Crystals of three elements and their computed mean nearest-neighbour distance and Debye temperature

For 7 crystals of three elements I ran PET-OMat-S calculations in UPET 0.3.1. The table shows the resulting mean nearest-neighbour distance and Debye temperature.

```
crystal,structure,mean nearest-neighbour distance (Å),elastic Debye temperature (K)
CdPb3Se4,Pm-3m,3.060,192
CdSiAs2,R3m,2.440,199
Sc4GaPt3,R-3m,2.837,227
Al5Cu4Au,Cm,2.484,375
TaNbO4,P-42_1m,2.014,455
Y5Al3N8,C2/m,2.110,540
Hf2SiN3,C2/m,2.056,542
```

Of all the entries, Hf2SiN3 comes out with the highest Debye temperature (542 K), while the lowest Debye temperature belongs to CdPb3Se4 (192 K). Crystals with a higher Debye temperature mostly have a smaller mean nearest-neighbour distance, though not in every case. I'd point to Sc4GaPt3 and CdSiAs2 as one exception. The Debye temperature is 227 K for Sc4GaPt3 and 199 K for CdSiAs2, while the mean nearest-neighbour distance is 2.837 Å for Sc4GaPt3 and 2.440 Å for CdSiAs2, so the mean nearest-neighbour distance of Sc4GaPt3 is larger despite its higher Debye temperature.